Crystals with the hcp structure: minimum optical phonon frequency, density, lattice parameter a and maximum zone-centre phonon frequency without LO shift

This table gives calculated values of the minimum optical phonon frequency, density, lattice parameter a and maximum zone-centre phonon frequency without LO shift for 9 crystals with the hcp structure. All calculations were carried out with MACE-MPA-0 in MACE.

```
crystal  min. optical phonon at Γ (cm⁻¹)  density (g/cm³)  a (Å)  max. phonon at Γ, no LO shift (cm⁻¹)
Y                                   89.8             4.55  3.632                                   105
V                                  -99.2             6.20  2.589                                   281
Fe                                 163.6             9.22  2.437                                   201
Na                                  55.6             1.05  3.720                                   121
Re                                  73.0            20.36  2.804                                   111
Ti                                 111.3             4.60  2.919                                   115
Pt                                 -27.1            20.41  2.781                                   155
Zr                                  63.6             6.45  3.232                                   108
In                                  18.7             6.96  3.368                                    96
```

Crystals with a larger lattice parameter a tend to have a lower maximum zone-centre phonon frequency without LO shift, although the trend is not perfect. Compare Na with Zr: Na has the larger lattice parameter a (3.720 Å against 3.232 Å) but the higher maximum zone-centre phonon frequency without LO shift (121 cm⁻¹ against 108 cm⁻¹). Na has the largest lattice parameter a in the table, at 3.720 Å, whereas the smallest lattice parameter a belongs to Fe, at 2.437 Å. Look down the phonon frequencies in the table above. A negative number there stands for an imaginary frequency, and this tells us that the structure is unstable in this form.